**Log entry: Young's modulus, Poisson's ratio and formation energy of crystals that contain phosphorus**

Table of Young's modulus, Poisson's ratio and formation energy for 15 crystals that contain phosphorus. The calculations were done in UPET 0.3.1 with PET-MAD-S 1.6.

| crystal | structure | Young's modulus (GPa) | Poisson's ratio | formation energy (eV/atom) |
|---|---|---|---|---|
| Al2GaP3 | P3m1 | 119.70 | 0.250 | −0.6658 |
| ZnPbP2 | P-4m2 | 82.36 | 0.286 | −0.0857 |
| In3As2P | Cmc2_1 | 71.88 | 0.297 | −0.3734 |
| Ga3In3AsP5 | P3m1 | 93.67 | 0.268 | −0.4002 |
| Ca3Ag3BiP2 | P-6 | 86.68 | 0.255 | −0.7596 |
| Al3SbPN | P3m1 | 71.61 | 0.350 | −0.3820 |
| Al2Ga2InP5 | Imm2 | 110.90 | 0.257 | −0.5646 |
| ZnRuP2 | R3m | 19.43 | 0.467 | −0.1525 |
| Al4PN3 | P3m1 | 203.39 | 0.277 | −1.1819 |
| MgSiAsP | R3m | 60.54 | 0.322 | −0.2285 |
| Ga2InAsP2 | P3m1 | 97.24 | 0.262 | −0.4016 |
| Ga2BP3 | Cmc2_1 | 175.82 | 0.209 | −0.4059 |
| K4HgAsP | R3m | 19.21 | 0.313 | −0.5403 |
| Al3B2As3P2 | R3m | 148.48 | 0.229 | −0.2602 |
| Ca6AsPN2 | Pmn2_1 | 103.79 | 0.226 | −1.2728 |

The Poisson's ratio of ZnRuP2 is highest in the table at 0.467, while that of Ga2BP3 is lowest at 0.209. Young's modulus and Poisson's ratio tend to move in opposite directions here: where the Young's modulus is higher, the Poisson's ratio is mostly lower. Compare Al4PN3 with Ca6AsPN2: Young's modulus is 203.39 GPa and 103.79 GPa, Poisson's ratio is 0.277 and 0.226. So Al4PN3 has the higher Young's modulus but the higher Poisson's ratio. ZnRuP2 and K4HgAsP have nearly the same Young's modulus (19.43 GPa and 19.21 GPa) but clearly different Poisson's ratios: 0.467 and 0.313. These results don't settle whether each crystal can be made. Some of them exist only on paper.